**Boron-doped crystals that contain nitrogen: density of states near the Fermi level and substitution energy**

Calculations with r2SCAN, performed in VASP, provide the density of states near the Fermi level and substitution energy of the 13 boron-doped crystals that contain nitrogen tabulated below.

```
crystal    crystal structure                     defect  DOS within 0.4 eV of the Fermi level (states/eV per atom)  substitution energy (eV)
WN                   WC type  B-doped, cell of 36 atoms                                                      0.463                     -1.50
NbMo3C2N2               P3m1  B-doped, cell of 32 atoms                                                      0.294                      0.32
ZrMoN2                 P-6m2  B-doped, cell of 36 atoms                                                      0.459                      1.05
Ti4CN3                  R-3m  B-doped, cell of 32 atoms                                                      0.356                      1.13
Hf5C2N3                 R-3m  B-doped, cell of 30 atoms                                                      0.217                      1.24
V3GeN                   Cmcm  B-doped, cell of 30 atoms                                                      0.688                      1.90
TaNbN                   P31m  B-doped, cell of 27 atoms                                                      0.339                      2.03
Zr2Hf2CN3                R3m  B-doped, cell of 32 atoms                                                      0.266                      2.56
TiN                rock salt  B-doped, cell of 32 atoms                                                      0.397                      2.61
HfTiCN                  P4mm  B-doped, cell of 32 atoms                                                      0.222                      2.62
Hf4CN2                 I-4m2  B-doped, cell of 35 atoms                                                      0.450                      2.68
Ti6CN5                  C2/m  B-doped, cell of 24 atoms                                                      0.350                      2.71
Ta2CN                 Cmc2_1  B-doped, cell of 32 atoms                                                      0.568                      3.73
```

For the crystals considered here, the substitution energy and the density of states near the Fermi level vary largely independently of each other. Of all crystals listed, B-doped V3GeN shows the highest density of states near the Fermi level (0.688 states/eV per atom). At the other end of the range stands B-doped Hf5C2N3, with 0.217 states/eV per atom. Averaged over the 4 crystals that contain hafnium, the density of states near the Fermi level is 0.289 states/eV per atom. The average for the other crystals is 0.435 states/eV per atom.

The defect energies are given for neutral defects, with atoms exchanged with the pure elements.